### Computed c-axis product of resistivity and mean free path, mean nearest-neighbour distance and c-axis Drude plasma energy for a set of crystals that contain nickel

The table holds c-axis product of resistivity and mean free path, mean nearest-neighbour distance and c-axis Drude plasma energy for 7 crystals that contain nickel. The values come from PBE calculations run in VASP. The mean atomic mass column follows directly from each formula.

```
crystal  structure  c-axis product of resistivity and mean free path (×10⁻¹⁶ Ω m²)  mean atomic mass (u)  mean nearest-neighbour distance (Å)  c-axis Drude plasma energy (eV)
YNi2P2C     I4/mmm                                                            12.3                 46.71                                 2.04                              4.1
CoNiSi        P3m1                                                            18.1                 48.57                                 2.33                              2.6
NiPt        P4/mmm                                                             5.0                126.89                                 2.64                              6.6
NiRu        P4/mmm                                                             4.5                 79.88                                 2.60                              6.9
NiPtSi        P3m1                                                            11.5                 93.95                                 2.34                              4.9
LaNi2P2     I4/mmm                                                            12.9                 63.65                                 2.47                              4.3
NiCu       WC type                                                            11.0                 61.12                                 2.51                              4.4
```

The tendency is clear but not strict: a higher c-axis Drude plasma energy usually means a larger mean nearest-neighbour distance. YNi2P2C goes against this: its c-axis Drude plasma energy is higher than that of CoNiSi (4.1 eV against 2.6 eV), yet its mean nearest-neighbour distance is smaller (2.04 Å against 2.33 Å). Mean nearest-neighbour distance ranges from 2.04 Å for YNi2P2C to 2.64 Å for NiPt.